Films that contain oxygen: calculated electron affinity, band gap, ionisation energy and surface energy

Listed here are 12 films that contain oxygen together with their electron affinity, band gap, ionisation energy and surface energy, as calculated in GPAW at the PBEsol level.

| crystal | crystal structure | film | electron affinity (eV) | band gap (eV) | ionisation energy (eV) | surface energy (J/m²) |
|---|---|---|---|---|---|---|
| AgAsO2(001) | C2 | 6.3 Å | 2.939 | 2.21 | 5.154 | 0.321 |
| GeO2(10-11) | P3_121 | 13.8 Å | 7.095 | 0.58 | 7.672 | 1.369 |
| ZnCdO2(11-20) | P3m1 | 5.1 Å | 4.740 | 1.12 | 5.859 | 0.827 |
| Na2SO4(001) | Fddd | 9.3 Å | 2.099 | 4.87 | 6.965 | 0.320 |
| InCuO2(11-20) | P6_3/mmc | 5.0 Å | 4.346 | 0.31 | 4.654 | 0.986 |
| ScInO3(100) | C2/m | 11.5 Å | 4.144 | 2.06 | 6.201 | 1.009 |
| Na2O(111) | antifluorite | 12.8 Å | 1.428 | 1.67 | 3.101 | 0.372 |
| ZrTiO4(110) | C2/m | 7.3 Å | 4.003 | 3.39 | 7.396 | 0.635 |
| Al4SiO8(001) | C2/m | 14.8 Å | 4.016 | 2.59 | 6.610 | 1.872 |
| CsInO2(11-20) | P6_3/mmc | 5.1 Å | 2.108 | 1.69 | 3.794 | 0.529 |
| WO3(100) | P4/ncc | 7.9 Å | 6.915 | 1.64 | 8.553 | 0.891 |
| InCu3O2(100) | P2 | 4.5 Å | 4.812 | 0.16 | 4.969 | 0.629 |

In terms of band gap, Na2SO4(001) comes top with 4.87 eV and InCu3O2(100) bottom with 0.16 eV. As a rule, though not always, a larger electron affinity comes with a smaller band gap.

Compare ZrTiO4(110) and Na2O(111): the electron affinity is larger for ZrTiO4(110) (4.003 eV as opposed to 1.428 eV), yet the band gap of ZrTiO4(110) is larger, at 3.39 eV against 1.67 eV. Na2SO4(001) and CsInO2(11-20) have almost the same electron affinity (2.099 eV and 2.108 eV) but clearly different values of band gap (4.87 eV and 1.69 eV).